Surface energy, minimum direct gap and electron affinity computed for films that contain gallium

The table below gives the surface energy, minimum direct gap and electron affinity of 10 films that contain gallium. All values come from r2SCAN calculations carried out in VASP 6.6.1.

| crystal | crystal structure | film | surface energy (J/m²) | minimum direct gap (eV) | electron affinity (eV) |
|---|---|---|---|---|---|
| Al2GaInN4(100) | I-4 | 9.0 Å | 2.9 | 0.806 | 4.329 |
| InGaZnO4(11-20) | R3m | 8.2 Å | 1.3 | 2.028 | 4.343 |
| AlGa4P5(100) | Imm2 | 5.8 Å | 1.0 | 1.003 | 4.986 |
| Al2GaSbAs2(100) | I-4m2 | 6.3 Å | 0.8 | 0.639 | 4.872 |
| Ga2GeS(110) | I-42d | 7.9 Å | 0.7 | 1.403 | 3.882 |
| AlGa4As5(010) | Cm | 4.0 Å | 0.6 | 2.117 | 3.594 |
| GaSb(110) | zinc blende | 8.6 Å | 0.6 | 1.251 | 3.989 |
| AlGa2In2Sb5(11-20) | R3m | 6.8 Å | 0.5 | 0.639 | 4.542 |
| GaIn2Sb3(100) | Imm2 | 6.8 Å | 0.5 | 0.778 | 4.397 |
| Ga2InSbAs2(100) | Imm2 | 4.2 Å | 0.4 | 1.654 | 3.696 |

A mean minimum direct gap of 0.992 eV characterizes the 5 crystals that contain antimony, compared with 1.471 eV for the others. A larger minimum direct gap tends to go with a smaller electron affinity in this table. InGaZnO4(11-20) and Ga2GeS(110) depart from the trend. With a minimum direct gap of 2.028 eV, InGaZnO4(11-20) exceeds Ga2GeS(110) (1.403 eV), yet the electron affinity of InGaZnO4(11-20), 4.343 eV, is larger than that of Ga2GeS(110), 3.882 eV.